**Crystals that contain zirconium: volume per atom and maximum zone-centre phonon frequency without LO shift**

The table lists volume per atom and maximum zone-centre phonon frequency without LO shift for 14 crystals that contain zirconium. All values were calculated at the LDA level with VASP 6.6.1. Not every crystal here is known to be makeable. Calculations like these cannot settle that. Some exist only on paper.

| crystal | structure | volume per atom (Å³) | max. phonon at Γ, no LO shift (cm⁻¹) |
|---|---|---|---|
| ZrSe2 | CdI2 type | 23.50 | 252.90 |
| ZrTe | NiAs type | 22.82 | 206.81 |
| ZrS2 | CdI2 type | 21.14 | 326.57 |
| ZrGe | rock salt | 19.42 | 256.81 |
| Zr3Ti3Hg2 | R32 | 18.47 | 292.62 |
| ZrHfNi2Sn2 | R3m | 18.02 | 239.60 |
| ZrTiSn2S2O4 | I4mm | 16.34 | 723.25 |
| ZrB | rock salt | 14.14 | 449.98 |
| SrZrN2 | R-3m | 13.99 | 599.00 |
| Sr2ZrSnO6 | P4/mmm | 13.43 | 835.35 |
| Ba2ZrTiO6 | P4/mmm | 13.42 | 726.81 |
| ZrTiO4 | I-4m2 | 12.51 | 682.48 |
| ZrHfO4 | Cmmm | 12.29 | 801.79 |
| ZrHfSi2O8 | I-4m2 | 10.60 | 1029.62 |

- A larger volume per atom mostly goes with a lower maximum zone-centre phonon frequency without LO shift here.
- ZrS2 and ZrHfNi2Sn2 go against this tendency. ZrS2 has the larger volume per atom (21.14 Å³ against 18.02 Å³), but its maximum zone-centre phonon frequency without LO shift is higher (326.57 cm⁻¹ against 239.60 cm⁻¹).
- Among the entries, 6 contain oxygen. Their volume per atom averages 13.10 Å³, while the other crystals average 18.94 Å³.
- ZrSe2 has the largest volume per atom here (23.50 Å³). ZrHfSi2O8 has the smallest (10.60 Å³).